Using CP2K with PBE, band gaps were computed for 8 crystals of space group P-42_1m, and these values make up the table below. These values were computed on structures relaxed beforehand with PBEsol. Unlike the other columns, the mean atomic mass comes from the chemical formula, not from the calculations.

```
crystal	mean atomic mass (u)	band gap (eV)
ZrSiO4	31	2.7
NbWO4	57	0.0
RuPbO4	62	0.0
AlSbO4	35	2.3
NbVO4	35	0.0
BaS3	58	1.4
Y2Si3N4O3	31	2.9
AlPO4	20	3.7
```

Next, set mean atomic mass against band gap. On the whole, the crystals with a higher mean atomic mass are those with a smaller band gap. Against the tendency, BaS3 combines a higher mean atomic mass than NbVO4 (58 u against 35 u) with a band gap that is larger (1.4 eV against 0.0 eV).